# Crystals that contain silicon: volume per atom and density

For 8 crystals that contain silicon, the volume per atom and density were calculated with WC in GPAW, and the results are collected below. The mean atomic mass needs no calculation of the crystal, since it follows from the formula alone.

| crystal | mean atomic mass (u) | volume per atom (Å³) | density (g/cm³) |
|---|---|---|---|
| AlSi2 (R-3m) | 28 | 17.372 | 2.65 |
| CaSi2 (P4_132) | 32 | 21.157 | 2.52 |
| CoSi (P2_13) | 44 | 10.680 | 6.76 |
| SrSi2 (P4_132) | 48 | 22.948 | 3.47 |
| Fe6SiGeB (P-6) | 50 | 10.841 | 7.60 |
| ZrCo6Si5Ge (P6mm) | 51 | 11.999 | 7.00 |
| BaSi2 (P4_132) | 64 | 24.939 | 4.29 |
| WMoSi3Ge (Amm2) | 73 | 13.811 | 8.75 |

On the whole, the density is higher where the mean atomic mass is higher, although the rule is not strict. BaSi2 and Fe6SiGeB provide a counterexample. The mean atomic mass of BaSi2 is higher (64 u against 50 u), but the density of BaSi2 is lower (4.29 g/cm³ against 7.60 g/cm³). Although the atoms of BaSi2 are heavier, it is the less dense of the two, because they take up more room: 24.939 Å³ per atom against 10.841 Å³ for Fe6SiGeB. Since density is the mean atomic mass divided by the volume per atom, the larger volume outweighs the heavier mass.